A comparison of band gaps in crystals that contain tellurium

Using GPAW with PBE+D3, the band gaps were calculated for 8 crystals that contain tellurium, and the results are collected in the table below. Before these calculations, the crystal structures were relaxed with PBEsol, which is another method. It should be said that the mean atomic mass is taken from the formula and not from the calculations.

| crystal | structure | mean atomic mass (u) | band gap (eV) |
|---|---|---|---|
| CdTe | zinc blende | 120.0 | 0.76 |
| Cd3HgTe4 | P3m1 | 131.0 | 0.20 |
| Be4Te3Se | P-43m | 62.2 | 2.96 |
| AgAuTe4 | P2/c | 135.9 | 0.00 |
| Zn2TeS | P3m1 | 72.6 | 0.33 |
| AgAuTe | Cmcm | 144.1 | 0.00 |
| HgCdTe2 | R3m | 142.1 | 0.00 |
| BeTe | zinc blende | 68.3 | 3.01 |

When the crystals are compared, those with a higher mean atomic mass usually show a smaller band gap, though there may be exceptions. An exception is CdTe: its mean atomic mass is higher than that of Zn2TeS (120.0 u against 72.6 u), yet its band gap is larger (0.76 eV against 0.33 eV).